## Results for point defects in crystals that contain carbon: distance to the site's neighbours and change in volume per atom

The distance to the site's neighbours and change in volume per atom of 11 point defects in crystals that contain carbon were computed with the chgnet package, using CHGNet 0.3.0, and are shown in the following table.

\begin{tabular}{lrrrr}
\hline
crystal & crystal structure & defect & mean distance to neighbours (Å) & change in volume (\%) \\
\hline
LuNi2B2C & I4/mmm & 10\% N & 1.332 & -0.4 \\
SiC & zinc blende & 12.5\% V & 1.928 & 0.9 \\
MgZrCu2C2 & P4/mmm & 25\% N & 1.960 & -1.4 \\
Hf2CN4 & P-3m1 & Sn-doped, cell of 28 atoms & 2.129 & 1.3 \\
TaC & rock salt & V-doped, cell of 32 atoms & 2.202 & -1.0 \\
WC & WC type & 12.5\% Mo & 2.222 & -0.4 \\
Al4CO4 & Cmc2\_1 & 12.5\% S & 2.249 & 3.9 \\
Ti6P5C & P2/m & 10\% O & 2.304 & -3.0 \\
Hf2Ti3CN4 & R3m & 25\% S & 2.617 & 10.1 \\
Ti2TaSiC2 & P3m1 & 16.7\% Ga & 2.741 & 0.8 \\
Hf2InC & P6\_3/mmc & 12.5\% Sn, +1.5\% biaxial strain in the (0001) plane & 3.239 & -0.2 \\
\hline
\end{tabular}

- Sorting the crystals by distance to the site's neighbours does not bring the change in volume per atom into any recognisable order.
- If we separate the 3 crystals that contain hafnium from the rest, their mean distance to the site's neighbours is 2.662 Å, against 2.117 Å for the rest.
- No crystal in the table exceeds the distance to the site's neighbours of Hf2InC with 12.5% Sn, which is 3.239 Å, and none falls below that of LuNi2B2C with 10% N, which is 1.332 Å.